The density, formation energy and mean nearest-neighbour distance shown below for 9 crystals that contain platinum were calculated with MACE-MPA-0, with every run done in MACE 0.3.16.

```
crystal       structure  density (g/cm³)  formation energy (eV/atom)  mean nearest-neighbour distance (Å)
Co2PdPtSi3Ge         Pm             8.73                       -0.53                                 2.35
Co3PtSi3Ge           R3             9.09                       -0.43                                 2.36
PtIrO4             Cmmm            11.14                       -0.77                                 1.99
Fe2NiPt            C2/m            11.78                       -0.07                                 2.56
TiCoPtRu           Pmmm            12.08                       -0.49                                 2.66
FeCo2Pt          P4/mmm            12.12                       -0.10                                 2.60
Fe3Ni5PdPt3        Pmmm            12.30                       -0.13                                 2.56
PdPtSi            P-62m            12.38                       -0.71                                 2.45
FeCoPt2            Cmmm            15.17                       -0.16                                 2.68
```

On the whole, the higher the density, the larger the mean nearest-neighbour distance. Compare PdPtSi and TiCoPtRu. The density of PdPtSi (12.38 g/cm³) is higher than that of TiCoPtRu (12.08 g/cm³), but the mean nearest-neighbour distance of PdPtSi (2.45 Å) is smaller than that of TiCoPtRu (2.66 Å). The mean nearest-neighbour distance ranges from 1.99 Å for PtIrO4 to 2.68 Å for FeCoPt2.